Table of elastic constant C13 and bulk modulus for crystals of two elements

For this exercise we computed the elastic constant C13 and bulk modulus of 12 crystals of two elements with optB88-vdW, using SIESTA, and collected the results in the following table.

| crystal | structure | C13 (GPa) | bulk modulus (GPa) |
|---|---|---|---|
| ZrO2 | P4_2/mnm | 140.6 | 202.65 |
| GeO2 | P4_2/mnm | 134.7 | 189.05 |
| AlF3 | R-3c | 35.4 | 44.36 |
| HgTe | wurtzite | 32.2 | 44.26 |
| HgTe | P3_121 | 31.3 | 38.09 |
| SnS2 | CdI2 type | 19.6 | 37.81 |
| SnS2 | P6_3mc | 17.2 | 37.40 |
| TaTe4 | P4/mcc | 13.3 | 36.46 |
| SnO | P4/nmm | 14.4 | 36.13 |
| MoTe2 | P6_3/mmc | 6.8 | 34.26 |
| FeCl2 | R-3m | 15.6 | 30.31 |
| NaBi | P4/mmm | 15.1 | 29.37 |

The bulk modulus is highest for ZrO2, at 202.65 GPa, and lowest for NaBi, at 29.37 GPa. There is a general tendency in the table for the elastic constant C13 to increase as the bulk modulus increases. You can see an exception in TaTe4 and FeCl2: TaTe4 has the higher bulk modulus of the two, 36.46 GPa compared with 30.31 GPa, and still its elastic constant C13 (13.3 GPa) is lower than that of FeCl2 (15.6 GPa). If we split the table into the 3 crystals that contain oxygen and the remaining ones, the mean bulk modulus is 142.61 GPa for the first group and 36.92 GPa for the second.